# Calculated values of density of states near the Fermi level and lattice parameter c for crystals of space group Cmmm that contain oxygen

For 9 crystals of space group Cmmm that contain oxygen, I calculated the density of states near the Fermi level and lattice parameter c with PBEsol as implemented in SIESTA 5.4.2. The results are collected in the following table.

```
crystal    DOS within 0.2 eV of the Fermi level (states/eV per atom)   c (Å)
NaSrTa2O6                                                       0.17  3.9948
W2Se3O3                                                         0.34  3.7780
Cr2S3O3                                                         0.44  3.4735
NbAlSe2O2                                                       0.41  3.4229
TaAlSe2O2                                                       0.20  3.3523
LuWO4                                                           0.47  3.2599
VAlSe2O2                                                        0.60  3.2129
VCoO4                                                           0.52  2.8133
RuWO4                                                           0.48  2.7900
```

Crystals with a larger lattice parameter c tend to have a lower density of states near the Fermi level, although the trend is not without exceptions. For Cr2S3O3 and TaAlSe2O2, the trend is reversed: Cr2S3O3 has the larger lattice parameter c of the two (3.4735 Å and 3.3523 Å), but the density of states near the Fermi level of Cr2S3O3 (0.44 states/eV per atom) is higher than that of TaAlSe2O2 (0.20 states/eV per atom). I obtain the highest density of states near the Fermi level for VAlSe2O2, with 0.60 states/eV per atom, and the lowest for NaSrTa2O6, with 0.17 states/eV per atom. Replacing one element by the elements below it in the same group lowers the density of states near the Fermi level at every step, as the series VAlSe2O2 0.60 states/eV per atom, NbAlSe2O2 0.41 states/eV per atom, TaAlSe2O2 0.20 states/eV per atom shows.

These calculations do not show whether all of these crystals can be made. Some of them exist only on paper.